## Table of Debye temperature and shear modulus for crystals of three elements

This table gives calculated Debye temperature and shear modulus for 14 crystals of three elements. The method is MACE-MPA-0, and the calculations were done in MACE 0.3.16.

| crystal | elastic Debye temperature (K) | shear modulus (GPa) |
|---|---|---|
| AlInO3 (R32) | 579.1 | 86.36 |
| Si2SnN4 (P2_1/m) | 538.1 | 61.01 |
| CdNiO2 (Fd-3m) | 487.5 | 80.44 |
| VW2Ge6 (C2/m) | 453.8 | 121.59 |
| Hf3NbN4 (Pmmm) | 449.3 | 114.24 |
| Co4Ni5Mo3 (P4/mmm) | 447.9 | 90.04 |
| GdGa3O6 (C2/m) | 429.9 | 54.84 |
| BaRuO3 (cubic perovskite) | 411.9 | 60.94 |
| Ga4InP5 (R3m) | 362.8 | 38.85 |
| SrGeS3 (cubic perovskite) | 293.3 | 23.43 |
| In3AsP2 (Imm2) | 256.7 | 26.15 |
| MgCr2Se4 (spinel) | 242.1 | 19.48 |
| Ti2As2O (Cmcm) | 234.7 | 14.91 |
| CuAgO4 (Imma) | 174.4 | 7.19 |

There is a broad trend in the table. A higher shear modulus tends to go with a higher Debye temperature, though not in every case. Not every crystal fits. VW2Ge6 has the higher shear modulus (121.59 GPa, against 86.36 GPa for AlInO3) but the lower Debye temperature (453.8 K, against 579.1 K). The shear modulus is highest for VW2Ge6, at 121.59 GPa, and lowest for CuAgO4, at 7.19 GPa.